### Energy above the bulk, band gap and effective hole mass of sheets that contain hafnium

The energy above the bulk, band gap and effective hole mass given here for 14 sheets that contain hafnium were obtained by calculation, using r2SCAN+D3(BJ) as implemented in VASP 6.6.1.

| crystal | form | energy above the bulk (J/m²) | band gap (eV) | hole mass (mₑ) |
|---|---|---|---|---|
| HfSe2 | 2 layers | 0.352 | 0.91 | 0.199 |
| ZrHfSe4 | 2 layers | 0.353 | 0.80 | 0.200 |
| HfSeS | 5 layers | 0.337 | 0.93 | 0.207 |
| Hf2Se3S | 3 layers | 0.344 | 0.88 | 0.211 |
| Hf3Se5S | 2 layers | 0.349 | 0.98 | 0.213 |
| Hf2TiS6 | 2 layers | 0.367 | 0.86 | 0.245 |
| HfS2 | 2 layers | 0.345 | 1.59 | 0.273 |
| ZrHfS4 | 2 layers | 0.351 | 1.47 | 0.280 |
| ZrHfSn2S8 | single layer | 0.301 | 1.67 | 0.376 |
| HfSn2SeS5 | 2 layers | 0.302 | 1.04 | 0.394 |
| ZrHf2TiBr4N4 | 2 layers | 0.261 | 1.49 | 0.395 |
| Zr2HfSnS8 | single layer | 0.315 | 1.31 | 0.411 |
| Hf2SnS6 | single layer | 0.303 | 1.46 | 0.433 |
| HfPt2S6 | 2 layers | 0.335 | 1.54 | 1.001 |

The largest effective hole mass in the table belongs to HfPt2S6, at 1.001 mₑ. The smallest belongs to HfSe2, at 0.199 mₑ. Looking at the energy above the bulk and the effective hole mass side by side, one tends to fall as the other rises. Compare ZrHfS4 with HfSeS. Although ZrHfS4 has the higher energy above the bulk (0.351 J/m², against 0.337 J/m² for HfSeS), its effective hole mass of 0.280 mₑ is larger than the 0.207 mₑ of HfSeS. A further exception is HfPt2S6 compared with ZrHfSn2S8: HfPt2S6 has the higher energy above the bulk (0.335 J/m² against 0.301 J/m²), yet its effective hole mass of 1.001 mₑ is larger than the 0.376 mₑ found for ZrHfSn2S8. Among the crystals, 6 contain selenium. Their mean effective hole mass is 0.237 mₑ, compared with 0.427 mₑ for the others.